For this report, the density, minimum direct gap and mean nearest-neighbour distance of 19 crystals of three elements were calculated with PBEsol using VASP 6.6.1, and the results are collected in the following table.

| crystal | structure | density (g/cm³) | minimum direct gap (eV) | mean nearest-neighbour distance (Å) |
|---|---|---|---|---|
| ZrHf3Se8 | I-42m | 7.5 | 0.693 | 2.62 |
| Na4I2O | I4/mmm | 3.5 | 2.292 | 2.56 |
| Zn6Te5S | P31m | 5.6 | 1.061 | 2.50 |
| Al3Ga2As5 | I-4m2 | 4.3 | 1.101 | 2.46 |
| YTaS4 | P2/c | 5.2 | 1.179 | 2.44 |
| NaCu3S2 | C2/m | 4.8 | 0.377 | 2.35 |
| BaPS3 | P2_1/c | 3.5 | 3.056 | 2.26 |
| CaPbO3 | I4/mcm | 7.0 | 0.263 | 2.21 |
| LuYO3 | P2_1/m | 8.2 | 4.390 | 2.20 |
| AlBAs2 | P3m1 | 4.3 | 0.172 | 2.18 |
| ZrHfO4 | I4_1/amd | 8.6 | 3.478 | 2.18 |
| Sc2InN3 | Cmcm | 5.0 | 1.268 | 2.13 |
| YAl5N6 | P-3m1 | 4.6 | 1.200 | 2.08 |
| NaLi2F3 | Immm | 2.7 | 7.471 | 2.02 |
| GaInN2 | Pna2_1 | 6.7 | 0.620 | 2.00 |
| AlGa7N8 | P3m1 | 5.8 | 2.057 | 1.93 |
| TiGe3O8 | P-43m | 5.9 | 1.162 | 1.93 |
| K2PtH6 | Fm-3m | 3.5 | 3.968 | 1.92 |
| Be3PbO4 | P-62c | 6.0 | 3.367 | 1.71 |

- There is no clear link between the minimum direct gap and the density in the data collected here.
- If the table is split into the 3 crystals that contain sodium and the others, the mean density is 3.7 g/cm³ for the first group and 5.7 g/cm³ for the second.
- Of all the crystals in the table, ZrHfO4 has the highest density at 8.6 g/cm³, while NaLi2F3 has the lowest density at 2.7 g/cm³.